# Computed band gap and density of selected crystals of space group I-42m

This table lists the band gap and density of 11 crystals of space group I-42m, calculated with r2SCAN-L in VASP.

| crystal | band gap (eV) | density (g/cm³) |
|---|---|---|
| Mg2AlCuS4 | 2.45 | 2.741 |
| Li3VO4 | 4.03 | 2.697 |
| CdAg2GeTe4 | 0.00 | 5.793 |
| Ga2CdSiAs4 | 0.56 | 5.093 |
| Ga2CdPbAs4 | 0.00 | 5.952 |
| Zn2AlAgS4 | 2.17 | 3.998 |
| SrLaNb2O6 | 0.00 | 6.394 |
| Ga2CdGeAs4 | 0.20 | 5.333 |
| Mg2InCuS4 | 1.36 | 3.376 |
| SrLaZr2O6 | 0.00 | 5.991 |
| SrLaTi2O6 | 0.00 | 5.744 |

Within the table, the density is highest for SrLaNb2O6, at 6.394 g/cm³, and lowest for Li3VO4, at 2.697 g/cm³. A higher density goes, for most of the crystals, with a smaller band gap. The tendency does not hold for Zn2AlAgS4 and Mg2InCuS4. Although the density of Zn2AlAgS4 is higher (3.998 g/cm³ compared with 3.376 g/cm³), its band gap, 2.17 eV, is larger than that of Mg2InCuS4, 1.36 eV.